## Ionisation energy, band gap and electron affinity of single layers

For 6 single layers, the table gives ionisation energy, band gap and electron affinity. The values come from LDA calculations run in CP2K 2026.2. The calculations start from structures already relaxed with r2SCAN+rVV10.

```
crystal,ionisation energy (eV),band gap (eV),electron affinity (eV)
ScInTe3,5.348,0.440,4.9
SnO,5.746,2.970,2.8
MnSb2F12,8.456,1.829,6.6
NiH2O2,2.174,1.121,1.1
CrCl3,6.680,1.584,5.1
CrSBr,6.020,0.260,5.8
```

At the top of the range in electron affinity stands MnSb2F12 with 6.6 eV. At the bottom stands NiH2O2 with 1.1 eV. On the whole, ionisation energy follows electron affinity: where the electron affinity is larger, the ionisation energy tends to be higher. The trend does not hold for ScInTe3 and SnO. Although the electron affinity of ScInTe3 is larger (4.9 eV versus 2.8 eV), its ionisation energy is lower (5.348 eV versus 5.746 eV).